All 14 films with (11-20) faces in the table were calculated in VASP 6.6.1 with PBE, and the minimum direct gap and electron affinity given are the resulting values. The geometries used here come from an earlier relaxation with PBEsol.

```
crystal           crystal structure             film  minimum direct gap (eV)  electron affinity (eV)
BN(11-20)                  wurtzite            5.1 Å                      3.9                   2.633
Si3Ge(11-20)                   P3m1  3.9 Å, H-capped                      3.2                   2.691
Al2Ga3P4N(11-20)                R3m            3.7 Å                      2.3                   3.569
Si2Ge(11-20)                   P3m1  3.9 Å, H-capped                      2.1                   2.896
SiGe(11-20)                    P3m1  3.9 Å, H-capped                      2.1                   2.848
ZnTe(11-20)                wurtzite           10.7 Å                      2.0                   3.238
MgZn3O4(11-20)                  R3m            4.8 Å                      1.8                   3.814
Cd2PI(11-20)                    R3m            6.5 Å                      1.6                   3.744
AlInP2(11-20)                   R3m           10.0 Å                      1.5                   4.360
Al2GaP3(11-20)                 P3m1            9.7 Å                      1.2                   4.610
CdGeAsP(11-20)                  R3m            4.1 Å                      1.1                   4.300
GaInSb2(11-20)                 P3m1           11.1 Å                      0.8                   3.805
SnGeSiC(11-20)                  R3m            7.5 Å                      0.3                   4.335
ZnSiN2(11-20)                  R-3m            7.1 Å                      0.2                   4.295
```

Crystals with a larger electron affinity mostly show a smaller minimum direct gap, with some exceptions. This does not hold for Al2GaP3(11-20) and ZnSiN2(11-20). The electron affinity of Al2GaP3(11-20) is larger (4.610 eV against 4.295 eV), but its minimum direct gap of 1.2 eV is larger than the 0.2 eV of ZnSiN2(11-20). Al2GaP3(11-20) has the largest electron affinity in the table, at 4.610 eV, while BN(11-20) has the smallest electron affinity, at 2.633 eV. Of the crystals in the table, 5 contain phosphorus. Their mean electron affinity is 4.117 eV, while that of the others is 3.395 eV.